Below are calculated values of band gap and volume per atom for 8 crystals of space group P1. The calculations used PBE in VASP.

```
crystal       band gap (eV)  volume per atom (Å³)
NiSi5                  0.05                 16.14
Si                     0.09                 20.25
Al4B3Sb                0.00                 15.12
Cu3Ag2RhIr6            0.00                 14.44
Be16H                  0.00                  7.67
RbH2                   3.17                 21.17
Mg4Zn3Be5S12           3.38                 18.49
Be3TeF4                3.91                 17.58
```

The 3 crystals that contain beryllium have a mean band gap of 2.43 eV. The others have a mean of 0.66 eV. Where the volume per atom is larger, the band gap is mostly larger too. Compare Si with Be3TeF4. The volume per atom of Si is larger, at 20.25 Å³ versus 17.58 Å³. Its band gap, at 0.09 eV versus 3.91 eV, is smaller all the same.

Measured band gaps are usually larger than those from PBE.